**Formation energy, elastic constant C12 and elastic constant C11 of crystals that contain copper**

The table lists the formation energy, elastic constant C12 and elastic constant C11 of 10 crystals that contain copper, all calculated with SevenNet-l3i5 in SevenNet 0.13.0.

| crystal | formation energy (eV/atom) | C12 (GPa) | C11 (GPa) |
|---|---|---|---|
| ScGaCu2O4 (P-3m1) | −1.83 | 82.5 | 191.4 |
| SrCaCu2Se4 (P4/mmm) | −0.94 | 43.5 | 75.3 |
| Cu2SnO4 (spinel) | −0.83 | 173.0 | 147.8 |
| VCr4CuS8 (F-43m) | −0.70 | 68.1 | 132.8 |
| NaCu3O2 (R-3m) | −0.65 | 60.5 | 56.6 |
| Ga5CuSe8 (F-43m) | −0.43 | 65.5 | 50.4 |
| Cu2AuSn (F-43m) | 0.06 | 113.4 | 83.4 |
| Cu2AuSn (P-6m2) | 0.08 | 105.2 | 86.2 |
| CuAgSn3 (P3m1) | 0.08 | 55.2 | 70.9 |
| GaCu2IN2 (I-4m2) | 0.33 | 126.2 | 158.3 |

Plot elastic constant C12 against formation energy for this set and you get a scatter without an obvious trend. Averaged over the 3 crystals that contain oxygen, the formation energy is −1.10 eV/atom, against −0.22 eV/atom for the rest.